This table gives calculated density, formation energy, lattice parameter a and density of states near the Fermi level for 6 crystals of space group I4mm that contain carbon. The calculations used LDA and were run in GPAW 26.7.0. It remains open, from calculations like these, whether each crystal can be made. Some of them exist only on paper.

| crystal | density (g/cm³) | formation energy (eV/atom) | a (Å) | DOS within 0.2 eV of the Fermi level (states/eV per atom) |
|---|---|---|---|---|
| TiTaNbC3 | 9.49 | -0.795 | 3.09 | 0.32 |
| TaNbVC3 | 9.84 | -0.579 | 3.06 | 0.41 |
| TaNbCrC3 | 9.93 | -0.347 | 3.06 | 0.52 |
| TaNbMoC3 | 10.71 | -0.434 | 3.09 | 0.38 |
| HfTaNbC3 | 12.15 | -0.794 | 3.16 | 0.31 |
| TaNbWC3 | 13.04 | -0.404 | 3.10 | 0.38 |

Along TaNbCrC3 3.06 Å, TaNbMoC3 3.09 Å, TaNbWC3 3.10 Å, where a single element is exchanged for the one below it in the periodic table, every step brings an increase in lattice parameter a. Crystals with a larger lattice parameter a generally have a lower density of states near the Fermi level. Against this tendency, the density of states near the Fermi level of TaNbWC3 is higher than that of TiTaNbC3, 0.38 states/eV per atom as opposed to 0.32 states/eV per atom, even though TaNbWC3 has the larger lattice parameter a of the two (3.10 Å as opposed to 3.09 Å).